For 6 films with (110) faces, the net spin moment per atom and surface energy given below were computed with Quantum ESPRESSO at the LDA level.

| crystal | crystal structure | film | net moment per atom (μB) | surface energy (J/m²) |
|---|---|---|---|---|
| MnNi2Sb(110) | Heusler | 8.3 Å | 0.97 | 1.3 |
| MnGa(110) | P4/mmm | 7.5 Å | 1.18 | 1.9 |
| FeNi2Pt(110) | Pmmm | 4.1 Å | 1.17 | 2.3 |
| Fe2CoCu(110) | Pmmm | 6.0 Å | 1.64 | 2.6 |
| Co(110) | fcc | 7.4 Å | 1.66 | 3.1 |
| Fe(110) | bcc | 13.6 Å | 2.13 | 3.2 |

The surface energy ranges from 1.3 J/m² for MnNi2Sb(110) to 3.2 J/m² for Fe(110). With some exceptions, the crystals with a higher surface energy also show a larger net spin moment per atom.

One departure from the trend concerns FeNi2Pt(110) and MnGa(110): the surface energy of FeNi2Pt(110) is higher (2.3 J/m² versus 1.9 J/m²), yet its net spin moment per atom (1.17 μB) is smaller than that of MnGa(110) (1.18 μB). Crystals that contain iron, 3 in number, show a mean surface energy of 2.7 J/m², whereas the others show a mean of 2.1 J/m².